The table below holds the ionisation energy, electron affinity and band gap for 17 films that contain sulfur. All values are computed with PBE in ABINIT.

```
crystal	crystal structure	film	ionisation energy (eV)	electron affinity (eV)	band gap (eV)
Li4SeS(11-20)	R-3m	8.3 Å	5.3	2.02	3.25
MgS(001)	–	10 Å, Mg at the surface	5.6	2.69	2.91
Al2S3(10-11)	R-3c	7.5 Å	6.9	4.17	2.68
CaMgS2(001)	–	10 Å, Ca at the surface	4.6	1.97	2.60
Zn3Se2S(11-20)	P3m1	4.0 Å	5.9	3.39	2.53
BaS(001)	rock salt	16.1 Å	4.2	2.13	2.09
LaBiS3(11-20)	P3m1	6.9 Å	5.1	3.15	1.97
Zn2Cd2HgS5(11-20)	R3m	6.1 Å	5.9	4.28	1.62
SnS2(110)	I-42d	6.5 Å	6.6	4.96	1.60
AgGaS2(110)	I-42d	10.2 Å	6.0	4.38	1.57
PbS(110)	rock salt	8.5 Å	4.7	3.26	1.40
SnPb4S5(11-20)	R-3m	8.4 Å	4.5	3.27	1.19
SnS(110)	Pnma	5.7 Å	5.3	4.32	0.97
TiSnS4(110)	Imma	5.1 Å	6.1	5.20	0.86
Hg2SeS(10-10)	P6_3mc	3.8 Å	5.4	4.89	0.53
MgZnS2(001)	–	10 Å, Zn at the surface	5.7	5.28	0.39
MgCdS2(001)	–	10 Å, Cd at the surface	4.8	4.44	0.35
```

Crystals with a larger electron affinity mostly have a smaller band gap. Compare Al2S3(10-11) with LaBiS3(11-20). With 4.17 eV against 3.15 eV, Al2S3(10-11) has a larger electron affinity, yet its band gap of 2.68 eV is larger than the 1.97 eV of LaBiS3(11-20).